# Calculated ionisation energy and band gap of films that contain magnesium

The table below lists the calculated ionisation energy and band gap of 15 films that contain magnesium, obtained with PBE in GPAW 26.7.0.

| crystal | crystal structure | film | ionisation energy (eV) | band gap (eV) |
|---|---|---|---|---|
| MgZnCdO3(001) | – | 9 Å, Cd at the surface | 4.48 | 0.207 |
| MgGeN2(11-20) | P3m1 | 6.5 Å | 5.08 | 0.995 |
| MgZn4O5(10-10) | – | 14 Å, Mg at the surface | 5.07 | 1.112 |
| MgHfN2(110) | I-42d | 6.9 Å | 3.81 | 1.136 |
| Mg2Zn3O5(100) | C2/m | 13.6 Å | 5.18 | 1.276 |
| MgZn4CdO6(010) | Cm | 10.0 Å | 6.34 | 1.346 |
| MgZn2O3(110) | – | 10 Å, Mg at the surface | 5.20 | 1.418 |
| MgSn2O3(010) | P2_1/m | 8.0 Å | 4.68 | 1.518 |
| Mg2Zn8S5O5(11-20) | – | 8 Å, O at the surface | 5.51 | 1.728 |
| Mg3Si3S2O7(001) | – | 7 Å, S at the surface | 6.00 | 1.741 |
| Mg2Zn8Te5S5(11-20) | – | 8 Å, Te at the surface | 5.60 | 2.279 |
| MgZnTe2(100) | Pmn2_1 | 8.9 Å | 5.61 | 2.312 |
| MgSiN2(110) | I-42d | 8.2 Å | 5.29 | 2.482 |
| MgV2O6(010) | C2/m | 5.2 Å | 7.62 | 2.506 |
| MgO(100) | P4_2/mnm | 11.1 Å | 5.48 | 2.997 |

Reading down the column, MgO(100) has the largest band gap, 2.997 eV, and MgZnCdO3(001) the smallest, 0.207 eV. If the rows are compared pairwise, the one with the larger band gap usually also has the higher ionisation energy. Compare MgSiN2(110) with MgZn4CdO6(010). With 2.482 eV against 1.346 eV, MgSiN2(110) has the larger band gap, and still its ionisation energy is lower: 5.29 eV against 6.34 eV. Another exception appears with MgO(100) and Mg3Si3S2O7(001): MgO(100) has the larger band gap (2.997 eV against 1.741 eV), yet its ionisation energy is lower than that of Mg3Si3S2O7(001) (5.48 eV against 6.00 eV). Both MgSiN2(110) and MgV2O6(010) have close values of band gap (2.482 eV and 2.506 eV), yet MgSiN2(110) has an ionisation energy of 5.29 eV and MgV2O6(010) one of 7.62 eV.